This table lists the maximum atomic spin moment, lattice parameter a and density of 10 crystals of space group P-6m2, calculated with rev-vdW-DF2 in VASP.

| crystal | max. spin moment of an atom (μB) | a (Å) | density (g/cm³) |
|---|---|---|---|
| CrSbI | 3.70 | 3.885 | 5.803 |
| VAsI | 2.56 | 3.798 | 5.282 |
| VTeSe | 0.81 | 3.444 | 6.375 |
| VWTe2Se2 | 0.79 | 3.440 | 7.967 |
| VMoTe2Se2 | 0.81 | 3.414 | 6.838 |
| TaFeTe2S2 | 1.55 | 3.401 | 7.381 |
| VCrTe2Se2 | 0.79 | 3.362 | 6.584 |
| FeSbTe2S2 | 1.39 | 3.265 | 6.175 |
| VWSe2S2 | 0.77 | 3.229 | 6.676 |
| VMoP2F2 | 0.45 | 2.754 | 4.848 |

The lattice parameter a and the maximum atomic spin moment broadly increase together: where the lattice parameter a is larger, the maximum atomic spin moment is usually larger. One case that departs from this is VWTe2Se2, whose lattice parameter a of 3.440 Å exceeds the 3.265 Å of FeSbTe2S2, while its maximum atomic spin moment of 0.79 μB is smaller than the 1.39 μB of FeSbTe2S2. Another exception is found for VTeSe and TaFeTe2S2. Of the two, VTeSe has the larger lattice parameter a, at 3.444 Å against 3.401 Å, while its maximum atomic spin moment (0.81 μB) is smaller than that of TaFeTe2S2 (1.55 μB). For the 7 crystals that contain vanadium, the maximum atomic spin moment averages 1.00 μB. The other crystals average 2.21 μB. CrSbI shows the largest maximum atomic spin moment in the set, 3.70 μB, while VMoP2F2 shows the smallest, 0.45 μB.